Calculations with PBEsol, carried out in VASP, provided the band gap, mean nearest-neighbour distance and density of the 6 crystals of three elements given in the table. The mean atomic mass depends only on the chemical formula and is therefore not a result of the calculations. The band gaps obtained with PBEsol are, as a rule, smaller than the measured ones.

| crystal | mean atomic mass (u) | band gap (eV) | mean nearest-neighbour distance (Å) | density (g/cm³) |
|---|---|---|---|---|
| Si3CO8 (P3m1) | 18.69 | 5.1 | 1.50 | 2.041 |
| HfGeO4 (Pc) | 52.52 | 3.6 | 1.87 | 8.426 |
| MnFeO3 (R3c) | 31.76 | 0.0 | 1.91 | 5.569 |
| Zn3Al2O6 (R3m) | 31.46 | 1.6 | 1.92 | 4.970 |
| TiAlO3 (P6_3/mmc) | 24.57 | 0.0 | 1.95 | 3.988 |
| LiLaAg2 (P4/mmm) | 90.40 | 0.0 | 3.08 | 6.742 |

In general, a larger band gap is accompanied by a smaller mean nearest-neighbour distance. Counter to this tendency, the mean nearest-neighbour distance of Zn3Al2O6 (1.92 Å) is larger than that of MnFeO3 (1.91 Å), even though the band gap of Zn3Al2O6 is larger (1.6 eV vs 0.0 eV).